Calculated maximum shift of a host atom and defect formation energy of phosphorus interstitials

The table below lists the maximum shift of a host atom and defect formation energy of 8 phosphorus interstitials, all calculated with PBEsol in VASP.

```
crystal	crystal structure	defect	max. shift of a host atom (Å)	defect formation energy (eV)
GaP	zinc blende	P interstitial, cell of 33 atoms	0.739	4.690
AlGa2PN2	Cm	P interstitial, cell of 25 atoms	0.761	3.293
Al5GaP6	Pm	P interstitial, cell of 25 atoms	0.843	3.324
Al2In3AsP4	Cm	P interstitial, cell of 31 atoms	0.847	3.089
Al3InP4	P-43m	P interstitial, cell of 33 atoms	1.039	3.169
GaIn3As2P2	Pm	P interstitial, cell of 33 atoms	1.143	1.689
In2AsP	R3m	P interstitial, cell of 29 atoms	1.155	2.467
Na4HgP2	R-3m	P interstitial, cell of 29 atoms	2.327	1.160
```

As a general trend, a crystal with a higher defect formation energy tends to have a smaller maximum shift of a host atom. Compare the P interstitial in Al5GaP6 with the P interstitial in AlGa2PN2. The defect formation energy is 3.324 eV for the P interstitial in Al5GaP6 and 3.293 eV for the P interstitial in AlGa2PN2, so the P interstitial in Al5GaP6 has the higher defect formation energy, but its maximum shift of a host atom is larger: 0.843 Å against 0.761 Å. Of the crystals in the table, 4 contain gallium. Their maximum shift of a host atom averages 0.871 Å, against 1.342 Å for the others. Here the defects carry no charge, and the energies assume that atoms are exchanged with the pure elements.